**Calculated band gap and effective electron mass of crystals of three elements**

Below are the band gap and effective electron mass of 16 crystals of three elements. They were calculated with PBE. The program was GPAW 26.7.0. The structures used here were not relaxed with the same method. Their relaxation had been done with PBEsol. The column for mean atomic mass needs no calculation. It is taken from the chemical formula.

<table>
<tr><th>crystal</th><th>structure</th><th>band gap (eV)</th><th>electron mass (mₑ)</th><th>mean atomic mass (u)</th></tr>
<tr><td>AlGa2As3</td><td>Cc</td><td>1.02</td><td>0.061</td><td>65.20</td></tr>
<tr><td>Si3SnC4</td><td>Cm</td><td>2.00</td><td>0.369</td><td>31.38</td></tr>
<tr><td>Si4SnC5</td><td>P3m1</td><td>0.60</td><td>0.348</td><td>29.11</td></tr>
<tr><td>SnSiO4</td><td>Pc</td><td>2.66</td><td>0.775</td><td>35.13</td></tr>
<tr><td>ZnGeN2</td><td>Pna2_1</td><td>1.92</td><td>0.187</td><td>41.51</td></tr>
<tr><td>TlBiI4</td><td>Cmmm</td><td>0.81</td><td>0.300</td><td>153.49</td></tr>
<tr><td>GaInS3</td><td>R32</td><td>0.47</td><td>0.076</td><td>56.14</td></tr>
<tr><td>LiPSe2</td><td>Cc</td><td>0.56</td><td>0.382</td><td>48.96</td></tr>
<tr><td>Ca2SbCl</td><td>P3m1</td><td>1.46</td><td>0.351</td><td>59.34</td></tr>
<tr><td>Li2CO3</td><td>C2/m</td><td>4.51</td><td>1.704</td><td>12.31</td></tr>
<tr><td>TiGe2O6</td><td>C2</td><td>4.21</td><td>1.513</td><td>32.12</td></tr>
<tr><td>Li4NF</td><td>I4_1/a</td><td>2.28</td><td>0.491</td><td>10.13</td></tr>
<tr><td>MgCd4O5</td><td>I-4</td><td>0.34</td><td>0.088</td><td>55.39</td></tr>
<tr><td>SrZn2P2</td><td>P-3m1</td><td>0.82</td><td>0.331</td><td>56.07</td></tr>
<tr><td>AlAsO4</td><td>P3_221</td><td>4.10</td><td>0.515</td><td>27.65</td></tr>
<tr><td>Mg2TeS</td><td>P-4m2</td><td>1.74</td><td>0.274</td><td>52.07</td></tr>
</table>

The largest effective electron mass belongs to Li2CO3. The smallest effective electron mass belongs to AlGa2As3. In most cases, the crystal with the larger band gap also has the larger effective electron mass. Compare ZnGeN2 with LiPSe2. The band gap is larger for ZnGeN2 (1.92 eV against 0.56 eV). The effective electron mass is smaller for ZnGeN2 (0.187 mₑ against 0.382 mₑ). This runs against the tendency. The 5 crystals that contain oxygen have a mean effective electron mass of 0.919 mₑ. The remaining crystals have a mean of 0.288 mₑ.